For 18 crystals that contain niobium, the density of states near the Fermi level, density and mean nearest-neighbour distance were calculated with OFR2 using VASP, and the results are given below. The column for mean atomic mass follows from the formula of each crystal and does not depend on the calculations.

\begin{tabular}{lrrrr}
\hline
crystal & DOS within 0.2 eV of the Fermi level (states/eV per atom) & density (g/cm³) & mean nearest-neighbour distance (Å) & mean atomic mass (u) \\
\hline
KSrNb2O6 (P4/mmm) & 0.178 & 5.28 & 2.16 & 40.9 \\
Ba2TiNbO6 (Fm-3m) & 0.215 & 6.49 & 2.18 & 51.1 \\
BaNbO3 (cubic perovskite) & 0.250 & 6.81 & 2.21 & 55.6 \\
ZrNb2VN4 (P3m1) & 0.267 & 7.69 & 2.16 & 48.0 \\
NbGe2 (I4/mmm) & 0.308 & 8.21 & 2.76 & 79.4 \\
ZrNbCN (R3m) & 0.336 & 7.51 & 2.24 & 52.5 \\
NbGe2 (P6\_222) & 0.398 & 8.28 & 2.66 & 79.4 \\
NbNi3 (I4/mmm) & 0.415 & 9.35 & 2.54 & 67.2 \\
Hf2TiNbN2 (Amm2) & 0.423 & 10.44 & 2.12 & 87.6 \\
Nb5C2N3 (P-6m2) & 0.447 & 8.00 & 2.23 & 53.1 \\
HfNbSi (Ima2) & 0.573 & 9.74 & 2.65 & 99.8 \\
Nb3Au2 (I4/mmm) & 0.679 & 12.88 & 2.83 & 134.5 \\
NbS (NiAs type) & 0.685 & 6.75 & 2.51 & 62.5 \\
NbC (WC type) & 0.829 & 7.57 & 2.27 & 52.5 \\
Nb7W (I4/mmm) & 1.276 & 9.97 & 2.82 & 104.3 \\
Nb3Si (Pm-3n) & 1.336 & 7.82 & 2.61 & 76.7 \\
TaNb7 (I4/mmm) & 1.498 & 9.76 & 2.83 & 103.9 \\
Nb7V (I4/mmm) & 1.556 & 8.50 & 2.80 & 87.7 \\
\hline
\end{tabular}

Nb7V has the highest density of states near the Fermi level in the table, 1.556 states/eV per atom, and KSrNb2O6 has the lowest, 0.178 states/eV per atom. Crystals with a larger mean nearest-neighbour distance mostly have a higher density of states near the Fermi level as well.

NbGe2 (I4/mmm) and NbC break the pattern. The mean nearest-neighbour distance is 2.76 Å for NbGe2 (I4/mmm) and 2.27 Å for NbC, yet the density of states near the Fermi level of NbGe2 (I4/mmm), 0.308 states/eV per atom, is lower than the 0.829 states/eV per atom of NbC. With a mean nearest-neighbour distance of 2.83 Å, Nb3Au2 is very close to Nb7W (2.82 Å), but its density of states near the Fermi level of 0.679 states/eV per atom differs clearly from the 1.276 states/eV per atom of Nb7W.